# Table of calculated maximum atomic spin moment, density of states near the Fermi level and work function: films with (110) faces

The following table gives the maximum atomic spin moment, density of states near the Fermi level and work function of 9 films with (110) faces, as calculated in VASP 6.6.1 with r2SCAN. The crystal structures had been relaxed with PBEsol before these calculations were run.

| crystal | crystal structure | film | max. spin moment of an atom (μB) | DOS within 0.2 eV of the Fermi level (states/eV per atom) | work function (eV) |
|---|---|---|---|---|---|
| MnNiSb(110) | half-Heusler | 8.2 Å | 4.0 | 0.4 | 4.5 |
| MnAl2Cu(110) | P4/mmm | 5.9 Å | 3.4 | 0.5 | 4.7 |
| Co2Ni(110) | I4/mmm | 6.9 Å | 2.0 | 0.9 | 4.5 |
| FeCo2Pt(110) | – | 8 Å, Pt at the surface | 3.0 | 0.7 | 5.2 |
| FeNi(110) | P4/mmm | 10.5 Å | 3.2 | 0.8 | 4.6 |
| FeRh(110) | CsCl type | 10.5 Å | 3.4 | 0.6 | 4.8 |
| Ni(110) | fcc | 12.2 Å | 0.9 | 1.2 | 4.3 |
| Fe(110) | bcc | 9.8 Å | 2.8 | 0.8 | 5.0 |
| CoNi(110) | P4/mmm | 8.6 Å | 2.1 | 0.8 | 4.6 |

In most cases, a higher density of states near the Fermi level goes together with a smaller maximum atomic spin moment. One exception: FeNi(110) has a higher density of states near the Fermi level than FeCo2Pt(110) (0.8 states/eV per atom against 0.7 states/eV per atom), while the maximum atomic spin moment of FeNi(110) is larger (3.2 μB against 3.0 μB). Of the crystals in the table, MnNiSb(110) has the largest maximum atomic spin moment, at 4.0 μB, and Ni(110) has the smallest, at 0.9 μB.